The table below lists the maximum gap near the Fermi level and maximum atomic spin moment of 7 point defects in crystals that contain cadmium, all calculated with WC in GPAW. The calculations were done on structures relaxed beforehand with a separate method, r2SCAN.

```
crystal,crystal structure,defect,max. gap near the Fermi level (eV),max. spin moment of an atom (μB)
CdTe,zinc blende,12.5% Nb,0.60,1.6
RbCdF3,cubic perovskite,"Ag-doped, cell of 35 atoms",2.09,0.5
Mg3Zn2CdO6,P3m1,"Mg vacancy (site 2 of 3), cell of 35 atoms",0.91,0.3
Mg2ZnCdS2O2,Pm,25% N,0.48,0.2
Al2CdS4,I-4,"Ge-doped, cell of 35 atoms",1.70,0.1
CdCl2,–,"Cd vacancy, sheet, cell of 35 atoms",4.02,0.1
CdSiAs2,I-42d,"Ge-doped, cell of 32 atoms",0.32,0.1
```

If we compare the maximum gap near the Fermi level with the maximum atomic spin moment, no clear pattern emerges from these crystals.